**Point defects in crystals that contain selenium, with calculated maximum atomic spin moment and maximum gap near the Fermi level**

For 11 point defects in crystals that contain selenium, the maximum atomic spin moment and maximum gap near the Fermi level given here were computed at the r2SCAN+rVV10 level using VASP 6.6.1.

| crystal | crystal structure | defect | max. spin moment of an atom (μB) | max. gap near the Fermi level (eV) |
|---|---|---|---|---|
| Ge4Se3S | Pm | Al-doped, cell of 32 atoms | 0.18 | 0.47 |
| GeSe | Pnma | 6.25% Nb | 1.86 | 0.35 |
| HfSe2 | CdI2 type | Re-doped, cell of 54 atoms | 2.31 | 0.62 |
| ZrSe2 | CdI2 type | Ru-doped, cell of 27 atoms | 1.25 | 0.42 |
| GeBi4Se7 | P-3m1 | Sn-doped, cell of 36 atoms | 0.19 | 0.21 |
| Al4TeSe2S | P3m1 | Bi-doped, cell of 32 atoms | 0.29 | 0.66 |
| InSe | P6_3/mmc | Nb-doped, cell of 32 atoms | 0.78 | 0.21 |
| HgSe | P3_221 | Mn-doped, cell of 24 atoms | 4.39 | 0.73 |
| WMo2Te4Se2 | P-6m2 | As-doped, cell of 36 atoms | 0.18 | 0.39 |
| Al2Se3 | Cc | 16.7% Sb | 0.32 | 0.43 |
| GeSnSe2 | Pmn2_1 | 25% Al | 0.18 | 0.43 |

The maximum gaps near the Fermi level and maximum atomic spin moments listed here do not follow each other in any evident way.